The table below lists the volume per atom and density of 8 crystals of space group Pmmm, calculated with PBE in the unnamed code. We did not compute the mean atomic mass. It was obtained from the chemical formula.

```
crystal   volume per atom (Å³)  density (g/cm³)  mean atomic mass (u)
TiAs3Te                  22.79              5.8                  80.0
B                         6.76              2.7                  10.8
Ge                       22.22              5.4                  72.6
Al                       27.69              1.6                  27.0
P                        16.10              3.2                  31.0
In3SbAs2                 26.25              6.5                 102.7
Zr2F3                    22.86              3.5                  47.9
Be                        9.90              1.5                   9.0
```

In3SbAs2 came out with the highest density, 6.5 g/cm³, while Be had the lowest density, 1.5 g/cm³. In most cases, the crystals with the higher density also showed the higher mean atomic mass.

Comparing B with Al gave an exception. B had a higher density, 2.7 g/cm³ against 1.6 g/cm³, and still a mean atomic mass that was lower, 10.8 u against 27.0 u. For Al the mean atomic mass was higher than for B, yet the density was lower. This followed from the volume per atom, which was 27.69 Å³ for Al and 6.76 Å³ for B.